### Calculated volume per atom and Young's modulus of crystals that contain aluminium

In this exercise we examine 7 crystals that contain aluminium. The table reports their volume per atom and Young's modulus, each calculated with PET-MAD-S 1.6 as implemented in UPET 0.3.1.

| crystal | volume per atom (Å³) | Young's modulus (GPa) |
|---|---|---|
| YScAl3GaN6 (C2) | 10.014 | 368.64 |
| Sc2AlIn3N6 (C2/m) | 11.416 | 304.31 |
| TiAl5Ru6 (Cmmm) | 13.455 | 265.38 |
| AlIn2AsP2 (P-3m1) | 19.805 | 110.77 |
| AlGaSbAs (I2_12_12_1) | 25.855 | 85.01 |
| Al2CuAgSe4 (Pc) | 23.070 | 59.16 |
| AlGaAg2S4 (I-4) | 21.401 | 55.33 |

A general tendency may be observed here: the larger the volume per atom, the lower, as a rule, the Young's modulus. The tendency does not hold in every case. Compare AlGaSbAs and AlGaAg2S4: the former has the larger volume per atom (25.855 Å³ against 21.401 Å³), but its Young's modulus is higher (85.01 GPa against 55.33 GPa). The Young's modulus is highest for YScAl3GaN6, which reaches 368.64 GPa, and lowest for AlGaAg2S4, which has 55.33 GPa.